Computed lattice parameter a and lattice parameter b of crystals of space group Immm that contain silicon

For 7 crystals of space group Immm that contain silicon, the lattice parameter a and lattice parameter b given here come from PW91 calculations run in SIESTA.

| crystal | a (Å) | b (Å) |
|---|---|---|
| ZrCo2Si6 | 3.80 | 6.7929 |
| Co2PdSi6 | 3.86 | 5.7101 |
| Co2PtSi6 | 3.87 | 5.6939 |
| Co2RuSi6 | 3.83 | 5.6635 |
| Co2IrSi6 | 3.85 | 5.6307 |
| CoNi4Si10 | 3.86 | 5.4291 |
| Co2NiSi6 | 3.82 | 5.4010 |

Knowing the lattice parameter b of a crystal here says little about its lattice parameter a. The lattice parameter a ranges from 3.80 Å for ZrCo2Si6 to 3.87 Å for Co2PtSi6. Going down the group in Co2NiSi6 3.82 Å, Co2PdSi6 3.86 Å, Co2PtSi6 3.87 Å, the lattice parameter a grows at every step.